For 9 point defects in crystals that contain iodine, we calculated gap between filled and empty levels and maximum atomic spin moment with PBE0 as implemented in VASP, and the results are collected below. For the structures, we relied on a prior relaxation with PBEsol.

```
crystal      crystal structure                                               defect  gap between filled and empty levels (eV)  max. spin moment of an atom (μB)
LiI                   wurtzite                           Se-doped, cell of 36 atoms                                     2.406                               0.5
CsICl2                    R-3m                            S-doped, cell of 32 atoms                                     2.215                               0.5
BaI2                     P-62m                                             16.7% Te                                     1.840                               0.5
Cs2Mg2I3Br3              P-6m2                         Mg vacancy, cell of 29 atoms                                     1.266                               0.3
CuI                   wurtzite                           Cd-doped, cell of 36 atoms                                     1.149                               0.2
AgI                   wurtzite                                             5.56% Zn                                     0.556                               0.2
Rb2IBr                  P4/mmm  Rb vacancy (next to 4 Br and 2 I), cell of 31 atoms                                     0.878                               0.1
CsRbSnI6                 F-43m                           Sb-doped, cell of 36 atoms                                     0.679                               0.0
Cs2PtI6                  Fm-3m                         Cs vacancy, cell of 35 atoms                                     0.426                               0.0
```

Of all entries, Se-doped LiI has the largest gap between filled and empty levels, at 2.406 eV, and the Cs vacancy in Cs2PtI6 the smallest, at 0.426 eV. The maximum atomic spin moment and the gap between filled and empty levels move in the same direction for most of these crystals, with a larger maximum atomic spin moment generally meaning a larger gap between filled and empty levels. The tendency does not hold for AgI with 5.56% Zn and the Rb vacancy in Rb2IBr. The maximum atomic spin moment is 0.2 μB for AgI with 5.56% Zn and 0.1 μB for the Rb vacancy in Rb2IBr, while the gap between filled and empty levels is 0.556 eV and 0.878 eV respectively, so the gap between filled and empty levels of AgI with 5.56% Zn is smaller.